## Calculated work function, surface energy, density of states near the Fermi level and band gap for a set of films that contain lead

For 9 films that contain lead, the work function, surface energy, density of states near the Fermi level and band gap given below were computed with VASP 6.6.1 at the PBE level.

```
crystal	crystal structure	film	work function (eV)	surface energy (J/m²)	DOS within 0.2 eV of the Fermi level (states/eV per atom)	band gap (eV)
SrPb(010)	Cmcm	12.4 Å	2.34	0.31	0.42	0.000
LiPb(110)	CsCl type	5.0 Å	3.45	0.43	0.65	0.000
GePb4C3(11-20)	P3m1	5.9 Å	3.52	-0.51	0.35	0.000
LiBe2GePb(100)	P4/nmm	7.9 Å	3.70	0.35	0.18	0.000
InPb(11-20)	R-3m	10.5 Å	3.80	0.35	0.50	0.000
ZnPb(110)	CsCl type	12.9 Å	3.82	0.36	0.54	0.000
MgPb(110)	P4/mmm	7.8 Å	3.86	0.42	0.59	0.000
NiPb3P4(100)	I-42m	11.9 Å	4.24	0.22	0.39	0.000
GePb2C(10-10)	P6_3mc	7.1 Å	4.25	0.35	0.50	0.000
```

The density of states near the Fermi level generally follows the surface energy, being higher in crystals whose surface energy is higher. One departure from the trend concerns LiBe2GePb(100) and SrPb(010): the surface energy of LiBe2GePb(100) is higher (0.35 J/m² versus 0.31 J/m²), yet its density of states near the Fermi level (0.18 states/eV per atom) is lower than that of SrPb(010) (0.42 states/eV per atom). The surface energy ranges from -0.51 J/m² for GePb4C3(11-20) to 0.43 J/m² for LiPb(110).